Calculated maximum shift of a host atom and outward shift of the neighbours of point defects in crystals that contain carbon

Here you find 9 point defects in crystals that contain carbon with their maximum shift of a host atom and outward shift of the neighbours, all calculated with SevenNet-0 using SevenNet.

```json
[
  {"crystal": "TaC", "crystal structure": "rock salt", "defect": "C vacancy, cell of 31 atoms", "max. shift of a host atom (Å)": 0.056, "mean outward shift of neighbours (Å)": 0.056},
  {"crystal": "Si3Ge2Sn2C3", "crystal structure": "P3m1", "defect": "Si-on-Ge antisite (3-fold site), cell of 30 atoms", "max. shift of a host atom (Å)": 0.097, "mean outward shift of neighbours (Å)": -0.028},
  {"crystal": "SiC", "crystal structure": "wurtzite", "defect": "Si vacancy, +1.5% biaxial strain in the (0001) plane, cell of 35 atoms", "max. shift of a host atom (Å)": 0.263, "mean outward shift of neighbours (Å)": 0.203},
  {"crystal": "NbC", "crystal structure": "NiAs type", "defect": "Nb vacancy, cell of 35 atoms", "max. shift of a host atom (Å)": 0.088, "mean outward shift of neighbours (Å)": 0.086},
  {"crystal": "Si3Ge2SnC2", "crystal structure": "P3m1", "defect": "C vacancy (next to 3 Si and 1 Sn), cell of 31 atoms", "max. shift of a host atom (Å)": 0.429, "mean outward shift of neighbours (Å)": 0.106},
  {"crystal": "SiC3", "crystal structure": "P-4m2", "defect": "Si-on-C antisite (next to 2 C and 2 Si), +1% biaxial strain in the (001) plane, cell of 32 atoms", "max. shift of a host atom (Å)": 0.323, "mean outward shift of neighbours (Å)": 0.235},
  {"crystal": "TaNb2C3", "crystal structure": "P-3m1", "defect": "Nb-on-Ta antisite, cell of 24 atoms", "max. shift of a host atom (Å)": 0.017, "mean outward shift of neighbours (Å)": 0.017},
  {"crystal": "Al4C3", "crystal structure": "R-3m", "defect": "C vacancy (6-fold site), cell of 27 atoms", "max. shift of a host atom (Å)": 0.087, "mean outward shift of neighbours (Å)": 0.078},
  {"crystal": "Si4SnC5", "crystal structure": "Imm2", "defect": "C vacancy (next to 3 Si), cell of 29 atoms", "max. shift of a host atom (Å)": 0.336, "mean outward shift of neighbours (Å)": 0.189}
]
```

A larger outward shift of the neighbours tends to come with a larger maximum shift of a host atom here, although the pattern is not strict. There are exceptions, such as the C vacancy in TaC and the Si-on-Ge antisite in Si3Ge2Sn2C3: the C vacancy in TaC has the larger outward shift of the neighbours (0.056 Å against -0.028 Å), yet its maximum shift of a host atom is smaller (0.056 Å against 0.097 Å).

Of all entries, the C vacancy in Si3Ge2SnC2 has the largest maximum shift of a host atom, at 0.429 Å, and the Nb-on-Ta antisite in TaNb2C3 the smallest, at 0.017 Å. Averaged over the 5 crystals that contain silicon, the maximum shift of a host atom is 0.290 Å, against 0.062 Å for the rest.